# Calculated elastic constant C11, volume per atom, elastic constant C12 and elastic constant C13 of crystals of four elements

Table contents: elastic constant C11, volume per atom, elastic constant C12 and elastic constant C13 of 10 crystals of four elements, from MACE-MPA-0 calculations performed with MACE. Such calculations give no indication of whether every crystal here can be made. Some are hypothetical.

| crystal | structure | C11 (GPa) | volume per atom (Å³) | C12 (GPa) | C13 (GPa) |
|---|---|---|---|---|---|
| Ga7As3PN3 | R3m | 115.75 | 17.948 | 53.4 | 49.1 |
| EuZn2SeC | P3m1 | 119.92 | 17.901 | 49.0 | 55.9 |
| BaSrOsO4 | I4mm | 149.59 | 14.787 | 111.6 | 83.2 |
| LaScTa2O8 | I-4 | 190.71 | 12.864 | 146.2 | 79.8 |
| Ba3ZrRu2O9 | P-3m1 | 250.79 | 14.009 | 110.1 | 107.0 |
| Lu2Si3N4O3 | P-42_1m | 279.12 | 11.585 | 115.3 | 70.2 |
| Zr2HfSiO8 | R-3m | 311.55 | 10.425 | 174.8 | 203.1 |
| Al3NiIrRu | P3m1 | 350.77 | 13.185 | 147.1 | 125.7 |
| Nb2VCN2 | P-3m1 | 444.65 | 10.320 | 202.4 | 195.6 |
| TiRuMo2N4 | P3m1 | 517.35 | 9.807 | 205.7 | 179.3 |

The data show a general trend of elastic constant C12 rising with elastic constant C13. For Ba3ZrRu2O9 and LaScTa2O8 the trend does not hold: Ba3ZrRu2O9 has the higher elastic constant C13 (107.0 GPa, 79.8 GPa for LaScTa2O8), and its elastic constant C12 of 110.1 GPa is lower than the 146.2 GPa of LaScTa2O8. Zr2HfSiO8 and TiRuMo2N4 also depart from the trend. Zr2HfSiO8 has the higher elastic constant C13 (203.1 GPa against 179.3 GPa), but its elastic constant C12 is lower than that of TiRuMo2N4 (174.8 GPa against 205.7 GPa). Among the listed crystals, elastic constant C13 is highest for Zr2HfSiO8 (203.1 GPa) and lowest for Ga7As3PN3 (49.1 GPa).